Below, 8 crystals of space group P-31c with their minimum direct gap and lattice parameter a, each value calculated at the PBE level in VASP.

```
crystal   minimum direct gap (eV)  a (Å)
K2TaNbO6                      3.8  5.480
CaLiInF6                      5.4  5.371
LiZnAlF6                      5.7  4.950
BaLiGaF6                      6.2  5.326
CaLiGaF6                      6.4  5.162
SrLiAlF6                      7.3  5.153
LiMgAlF6                      7.6  4.901
CaLiAlF6                      7.7  5.072
```

Crystals with a larger minimum direct gap tend to have a smaller lattice parameter a, though not without exceptions. Compare CaLiGaF6 with LiZnAlF6: minimum direct gap 6.4 eV against 5.7 eV, so CaLiGaF6 has the larger minimum direct gap. Its lattice parameter a, 5.162 Å, is still larger than the 4.950 Å of LiZnAlF6. Splitting the table, the 4 crystals that contain aluminium average 5.019 Å in lattice parameter a, against 5.335 Å for all others. The substitution series CaLiAlF6 5.072 Å, CaLiGaF6 5.162 Å, CaLiInF6 5.371 Å shows lattice parameter a rising with every step down the group. Lattice parameter a ranges from 4.901 Å for LiMgAlF6 to 5.480 Å for K2TaNbO6.